The table lists 8 crystals of three elements with their elastic constant C13, elastic constant C11 and elastic constant C33, calculated with PBEsol in the unnamed plane-wave code.

| crystal | C13 (GPa) | C11 (GPa) | C33 (GPa) |
|---|---|---|---|
| LiPbAs (P4_2/mmc) | 26.66 | 66.0 | 45.3 |
| InBP2 (P-4m2) | 70.43 | 176.9 | 201.6 |
| BePbN2 (I-42d) | 106.26 | 216.2 | 207.2 |
| CoNiPd (P3m1) | 127.41 | 371.1 | 391.1 |
| GaInN2 (P4/mmm) | 140.11 | 367.6 | 303.2 |
| WSiGe (P3_212) | 143.60 | 379.6 | 404.0 |
| Ti2CuRu (P4/mmm) | 144.11 | 285.7 | 219.9 |
| Ta5RuW4 (P4/mmm) | 185.41 | 418.6 | 432.4 |

If the table is sorted by elastic constant C33, the elastic constants C11 are sorted as well, in the same direction. Of all entries, Ta5RuW4 has the highest elastic constant C11 (418.6 GPa) and LiPbAs has the lowest (66.0 GPa).